# Debye temperature, Poisson's ratio and formation energy for a set of crystals that contain copper

The table below lists the Debye temperature, Poisson's ratio and formation energy of 11 crystals that contain copper, calculated with SevenNet-0 in SevenNet 0.13.0.

```json
[
  {"crystal": "CoCuAuSn (Pmmm)", "elastic Debye temperature (K)": 164.36, "Poisson's ratio": 0.432, "formation energy (eV/atom)": 0.10},
  {"crystal": "NiCu3 (Cu3Au type)", "elastic Debye temperature (K)": 320.56, "Poisson's ratio": 0.374, "formation energy (eV/atom)": 0.03},
  {"crystal": "Cu5Au3Sb8 (P-3m1)", "elastic Debye temperature (K)": 139.04, "Poisson's ratio": 0.431, "formation energy (eV/atom)": -0.01},
  {"crystal": "CaCuSi (P-62m)", "elastic Debye temperature (K)": 344.23, "Poisson's ratio": 0.328, "formation energy (eV/atom)": -0.29},
  {"crystal": "Ga2CuAgTe3Se (P1)", "elastic Debye temperature (K)": 166.62, "Poisson's ratio": 0.366, "formation energy (eV/atom)": -0.33},
  {"crystal": "Cu4ICl3 (P-43m)", "elastic Debye temperature (K)": 178.07, "Poisson's ratio": 0.412, "formation energy (eV/atom)": -0.39},
  {"crystal": "ZnCuSe2 (R3m)", "elastic Debye temperature (K)": 183.32, "Poisson's ratio": 0.403, "formation energy (eV/atom)": -0.39},
  {"crystal": "CuSbSO (R3m)", "elastic Debye temperature (K)": 160.76, "Poisson's ratio": 0.421, "formation energy (eV/atom)": -0.50},
  {"crystal": "Rb2CuAuO4 (Amm2)", "elastic Debye temperature (K)": 190.95, "Poisson's ratio": 0.319, "formation energy (eV/atom)": -0.91},
  {"crystal": "Mg5Cu2O7 (C2/m)", "elastic Debye temperature (K)": 541.26, "Poisson's ratio": 0.355, "formation energy (eV/atom)": -2.07},
  {"crystal": "LaScCu2O4 (C2/m)", "elastic Debye temperature (K)": 312.79, "Poisson's ratio": 0.382, "formation energy (eV/atom)": -2.33}
]
```

At the top of the Debye temperature range sits Mg5Cu2O7 with 541.26 K. At the bottom is Cu5Au3Sb8 with 139.04 K. By and large, Poisson's ratio decreases as Debye temperature increases across these crystals. Compare NiCu3 with Rb2CuAuO4. The Debye temperature of NiCu3 is higher (320.56 K against 190.95 K), yet its Poisson's ratio (0.374) is higher than that of Rb2CuAuO4 (0.319). Mean Debye temperature: 164.78 K for the 3 crystals that contain gold, 275.95 K for all others.